Consider the following 16 crystals of three elements. Their densities of states near the Fermi level were calculated using FLEUR at the PBE+SOC level, and the results are given in the table. It should be borne in mind that the atomic positions and cell shapes come from a prior relaxation with PBE. The mean atomic mass is not a result of the calculations. It follows directly from the chemical formula.

```
crystal      structure  DOS within 0.2 eV of the Fermi level (states/eV per atom)  mean atomic mass (u)
TaCo2W2         I4/mmm                                                       1.13                   133
RuMoN2           P-3m1                                                       0.85                    56
ZrVSi2            R-3m                                                       0.84                    50
TaNb2W2         I4/mmm                                                       0.81                   147
ZrTaSi2           R-3m                                                       0.60                    82
Zr2SN           P4/mmm                                                       0.55                    57
Hf2SN           P4/mmm                                                       0.52                   101
TaCr2W2         I4/mmm                                                       0.45                   131
HfTi4N5           Immm                                                       0.42                    44
TaMoN2           P-3m1                                                       0.40                    76
ZrMoN2           P-3m1                                                       0.33                    54
CoIr2Si6         P-3m1                                                       0.33                    68
TiMoN2           P-3m1                                                       0.30                    43
NbSiAs          P4/nmm                                                       0.21                    65
LiAgO           P4/mmm                                                       0.11                    44
LuAuSn    half-Heusler                                                       0.09                   164
```

Of all the crystals listed, TaCo2W2 has the highest density of states near the Fermi level (1.13 states/eV per atom) and LuAuSn the lowest (0.09 states/eV per atom). In this table there is no clear relation between the density of states near the Fermi level and the mean atomic mass. If we group together the 3 crystals that contain tungsten, their densities of states near the Fermi level average 0.80 states/eV per atom. The other crystals average 0.43 states/eV per atom.